## Debye temperature, Young's modulus, Poisson's ratio and bulk modulus for crystals of three elements

Listed: 15 crystals of three elements, with their Debye temperature, Young's modulus, Poisson's ratio and bulk modulus from PET-OMAD-S calculations in UPET.

```
crystal   structure  elastic Debye temperature (K)  Young's modulus (GPa)  Poisson's ratio  bulk modulus (GPa)
Ba5Ge3H      I4/mcm                         148.94                  27.59           0.3121                  24
NaLi3H4       Pm-3m                         724.78                  56.38           0.2596                  39
TlCuTe2       I-42d                         158.19                  41.69           0.3449                  45
Hg5Te4Se     I4/mmm                         144.44                  44.88           0.3584                  53
GaCuTe2       I-42d                         214.93                  58.90           0.3155                  53
MgCdS2         P3m1                         250.89                  44.69           0.3710                  57
Mg4TeS3       Pm-3m                         437.74                 106.77           0.2274                  65
Cd3SnS4      P4/mmm                         280.42                  82.18           0.3093                  72
MgBeS4       P2_1/c                         551.21                 122.30           0.2340                  77
La2SO2        P-3m1                         331.14                 108.92           0.3066                  94
Al3CuPt        P3m1                         388.39                 159.30           0.2789                 120
TaNbAs2          Pm                         269.83                 115.70           0.3734                 152
GeSnO4       I4_1/a                         428.73                 144.98           0.3714                 188
ZrHf2N4         R3m                         512.89                 307.31           0.2590                 213
Ta2MoB6        R-3m                         641.55                 433.72           0.2317                 269
```

In most cases, the crystal with the higher Debye temperature has the lower Poisson's ratio. An exception: the Debye temperature of GeSnO4 is higher than that of Ba5Ge3H (428.73 K against 148.94 K), but its Poisson's ratio is higher (0.3714 against 0.3121).

Another exception follows from the values. Debye temperature: NaLi3H4 724.78 K, Mg4TeS3 437.74 K. Poisson's ratio: NaLi3H4 0.2596, Mg4TeS3 0.2274. Thus NaLi3H4 has the higher Debye temperature of the two, while its Poisson's ratio is higher. Poisson's ratio: maximum 0.3734 (TaNbAs2), minimum 0.2274 (Mg4TeS3).